For 8 crystals of two elements, the density and volume per atom were calculated with LDA+SOC using the unnamed plane-wave code, and the results are collected in the table below. Whereas the other quantities were calculated, the mean atomic mass is fixed by the chemical formula.

| crystal | mean atomic mass (u) | density (g/cm³) | volume per atom (Å³) |
|---|---|---|---|
| GaN (zinc blende) | 42 | 6.29 | 11.05 |
| GaNi (CsCl type) | 64 | 9.37 | 11.38 |
| CsCl (CsCl type) | 84 | 4.47 | 31.27 |
| AlCd3 (P-3m1) | 91 | 7.72 | 19.59 |
| GaSb (Immm) | 96 | 7.17 | 22.17 |
| VPt (P4/mmm) | 123 | 15.19 | 13.45 |
| YHg (CsCl type) | 145 | 10.22 | 23.51 |
| LaBi (rock salt) | 174 | 8.45 | 34.17 |

A tendency can be observed for the volume per atom to be larger in crystals whose mean atomic mass is higher, though not without exceptions. VPt departs from this tendency: its mean atomic mass is higher than that of CsCl (123 u against 84 u), yet its volume per atom is smaller (13.45 Å³ against 31.27 Å³).